**Tabulated change in volume per atom and gap between filled and empty levels of beryllium-doped crystals**

The table below lists the change in volume per atom and gap between filled and empty levels of 8 beryllium-doped crystals, as calculated with r2SCAN+D3(BJ) in the unnamed code.

| crystal | crystal structure | defect | change in volume (%) | gap between filled and empty levels (eV) |
|---|---|---|---|---|
| SnSe2 | CdI2 type | Be-doped, cell of 27 atoms | -5.91 | 0.00 |
| MgGeP2 | I-42d | Be-doped, cell of 40 atoms | -2.11 | 1.70 |
| Cu2ZnSnS4 | I-42m | Be-doped, cell of 32 atoms | -1.92 | 0.38 |
| ZnTe | wurtzite | Be-doped, cell of 36 atoms | -1.25 | 2.03 |
| InSe | R3m | Be-doped, cell of 28 atoms | -0.26 | 0.37 |
| SiC | P6_3mc | Be-doped, cell of 48 atoms | -0.22 | 0.00 |
| SiO2 | P4_2/mnm | Be-doped, cell of 48 atoms | -0.01 | 0.00 |
| SnS2 | P6_3mc | Be-doped, cell of 24 atoms | 0.44 | 1.40 |

Comparing change in volume per atom with gap between filled and empty levels across the table does not reveal a consistent trend.